# Calculated values of band gap and effective electron mass for a set of crystals that contain oxygen

The table below lists the band gap and effective electron mass of 9 crystals that contain oxygen, all calculated with rSCAN in VASP. The geometries going into these calculations come from a prior relaxation with PBEsol.

```
crystal	band gap (eV)	electron mass (mₑ)
SiCO4 (F-43m)	6.26	0.648
Rb2IBrO6 (R3m)	3.45	0.586
LaAlO3 (cubic perovskite)	4.04	0.548
Mg6TeSeO12 (R-3)	3.19	0.543
GaCuO2 (P6_3/mmc)	1.29	0.478
Ba2TiSnO6 (Amm2)	2.84	0.456
Sr2TiPbO6 (I4/m)	2.14	0.391
HfZn2PbO6 (R3)	1.97	0.322
Ba2ZrPbO6 (P4/mmm)	0.92	0.225
```

Among the crystals in the table, SiCO4 has the largest effective electron mass at 0.648 mₑ, and Ba2ZrPbO6 has the smallest at 0.225 mₑ. As a rule of thumb for this set, the larger the effective electron mass, the larger the band gap, with some exceptions. An example that goes the other way: the effective electron mass of GaCuO2 (0.478 mₑ) is larger than that of Sr2TiPbO6 (0.391 mₑ), and still GaCuO2 has a smaller band gap, 1.29 eV compared with 2.14 eV. Of the crystals in the table, 3 contain lead. Their mean effective electron mass is 0.313 mₑ, while the rest average 0.543 mₑ.